The table lists 7 crystals that contain gold. For each, it gives the Fermi velocity, density of states near the Fermi level and mean nearest-neighbour distance. The values were calculated with r2SCAN+SOC in the unnamed code.

| crystal | mean Fermi velocity (×10⁵ m/s) | DOS within 0.2 eV of the Fermi level (states/eV per atom) | mean nearest-neighbour distance (Å) |
|---|---|---|---|
| CuAuSn2 (P-3m1) | 11.644 | 0.30 | 2.68 |
| AuPb (NiAs type) | 10.430 | 0.34 | 2.89 |
| MgAuSn (half-Heusler) | 9.814 | 0.33 | 2.78 |
| AuSi (NiAs type) | 8.529 | 0.37 | 2.62 |
| ThAu2 (P6/mmm) | 4.922 | 0.53 | 2.91 |
| La2CuAu (P4/mmm) | 4.566 | 0.81 | 3.20 |
| LiScAuSn (F-43m) | 4.389 | 0.50 | 2.88 |

The largest mean nearest-neighbour distance belonged to La2CuAu. It came to 3.20 Å. The smallest belonged to AuSi, at 2.62 Å. We saw a tendency in the table. Where the mean nearest-neighbour distance was larger, the density of states near the Fermi level was mostly higher too. Compare MgAuSn with AuSi. The mean nearest-neighbour distance of MgAuSn was 2.78 Å, that of AuSi was 2.62 Å. The density of states near the Fermi level came to 0.33 states/eV per atom and 0.37 states/eV per atom. So the density of states near the Fermi level of MgAuSn was lower, against the tendency.